Calculated lattice thermal conductivity at 300 K, formation energy, Young's modulus and entropy at 298 K of crystals of three elements

The table lists 10 crystals of three elements with their lattice thermal conductivity at 300 K, formation energy, Young's modulus and entropy at 298 K, calculated with PBEsol in VASP.

| crystal | structure | lattice thermal conductivity at 300 K (W/(m K)) | formation energy (eV/atom) | Young's modulus (GPa) | entropy at 298 K (J/(K·mol of atoms)) |
|---|---|---|---|---|---|
| KYO2 | R-3m | 8 | -2.8689 | 135 | 23.89 |
| LiAlO2 | R-3m | 24 | -2.8347 | 264 | 11.55 |
| CaHgO2 | R-3m | 15 | -1.8135 | 49 | 27.47 |
| Rb2HgO2 | I4/mmm | 2 | -1.0813 | 32 | 39.80 |
| Al2InN3 | P3m1 | 79 | -0.9061 | 220 | 14.74 |
| Cd4TeSe3 | P-43m | 5 | -0.5035 | 40 | 44.27 |
| K4ZnP2 | R-3m | 1 | -0.3770 | 23 | 41.12 |
| AlIn3P4 | P3m1 | 31 | -0.2710 | 88 | 29.78 |
| GaIn2P3 | P3m1 | 34 | -0.2386 | 94 | 30.64 |
| In3AsP2 | I-4m2 | 32 | -0.1942 | 78 | 34.59 |

As a rule, the Young's modulus rises with the lattice thermal conductivity at 300 K in this table. Against the tendency, the Young's modulus of GaIn2P3 is lower than that of LiAlO2 (94 GPa against 264 GPa), although GaIn2P3 has the higher lattice thermal conductivity at 300 K (34 W/(m K) against 24 W/(m K)). A further exception is found for In3AsP2 and KYO2: In3AsP2 has the higher lattice thermal conductivity at 300 K (32 W/(m K) against 8 W/(m K)), yet its Young's modulus is lower than that of KYO2 (78 GPa against 135 GPa). A mean lattice thermal conductivity at 300 K of 44 W/(m K) is found for the 4 crystals that contain indium, against 9 W/(m K) for the rest.